## Table of calculated volume per atom and formation energy for crystals of space group P4_2/mnm

Listed below are the volume per atom and formation energy of 10 crystals of space group P4_2/mnm, as calculated with PBE using VASP 6.6.1.

<table>
<tr><th>crystal</th><th>volume per atom (Å³)</th><th>formation energy (eV/atom)</th></tr>
<tr><td>MgNb2Se6</td><td>24.82</td><td>-0.654</td></tr>
<tr><td>CoPb3Bi</td><td>26.91</td><td>0.132</td></tr>
<tr><td>Ta2NiO6</td><td>11.60</td><td>-2.377</td></tr>
<tr><td>SrLi4B2O6</td><td>10.97</td><td>-2.454</td></tr>
<tr><td>CoGe3</td><td>17.37</td><td>0.104</td></tr>
<tr><td>CrO2</td><td>9.64</td><td>-1.921</td></tr>
<tr><td>TmCo4Ge2</td><td>13.73</td><td>-0.388</td></tr>
<tr><td>GeO2</td><td>9.75</td><td>-1.613</td></tr>
<tr><td>MoO2</td><td>11.63</td><td>-1.779</td></tr>
<tr><td>WO2</td><td>11.31</td><td>-1.854</td></tr>
</table>

The formation energies and volumes per atom in the table are broadly correlated: crystals with a higher formation energy mostly show a larger volume per atom. This trend is not followed by GeO2 and Ta2NiO6. For GeO2, the formation energy is -1.613 eV/atom and the volume per atom is 9.75 Å³, while for Ta2NiO6 they are -2.377 eV/atom and 11.60 Å³. Thus the formation energy of GeO2 is higher, but its volume per atom is smaller.